**Work function and density of states near the Fermi level of films with (010) faces**

The table below covers 18 films with (010) faces and gives the work function and density of states near the Fermi level of each. PBE calculations in Quantum ESPRESSO supply every value. Before these calculations, we relax all crystal structures with PBEsol.

```
crystal         crystal structure                     film  work function (eV)  DOS within 0.2 eV of the Fermi level (states/eV per atom)
PtRhO4(010)                  Cmmm                   12.8 Å                 6.5                                                      0.606
RhIrO4(010)                  Cmmm                   12.7 Å                 6.1                                                      0.637
Co3Te4Se2(010)                  –   9 Å, Se at the surface                 5.0                                                      0.816
NbRuO4(010)                  Cmmm                    9.9 Å                 4.9                                                      0.725
NiSi(010)                       –  10 Å, Ni at the surface                 4.9                                                      0.354
Ni2SiGe(010)               P2_1/m                    8.5 Å                 4.7                                                      0.420
NiPtGe2(010)               P2_1/m                    5.4 Å                 4.6                                                      0.537
NbW(010)                     Cmmm                    9.0 Å                 4.6                                                      0.838
TiSi2(010)                   Fddd                   12.3 Å                 4.6                                                      0.502
HfTa3(010)                   Cmmm                    7.1 Å                 4.6                                                      1.572
VNi2(010)                    Immm                    8.8 Å                 4.5                                                      1.267
Nb2AsP(010)                  Imm2                    5.1 Å                 4.4                                                      0.930
In2SbAs(010)                   Cm                    5.7 Å                 4.3                                                      0.310
NbWSi4(010)                P2_1/m                    9.1 Å                 4.1                                                      0.560
TiSi(010)                    Cmmm                   12.4 Å                 3.6                                                      0.673
ZrTiSi2(010)                    –   8 Å, Zr at the surface                 3.3                                                      0.732
Li2CuO2(010)                 Immm                    7.4 Å                 3.0                                                      0.660
Cs2Rb(010)                   Fmmm                   18.9 Å                 2.0                                                      1.133
```

HfTa3(010) has the highest density of states near the Fermi level in the table, at 1.572 states/eV per atom, and In2SbAs(010) has the lowest, at 0.310 states/eV per atom. The density of states near the Fermi level varies without any clear dependence on the work function. Averaged over the 6 crystals that contain silicon, the density of states near the Fermi level comes to 0.540 states/eV per atom. The other crystals give a mean of 0.836 states/eV per atom.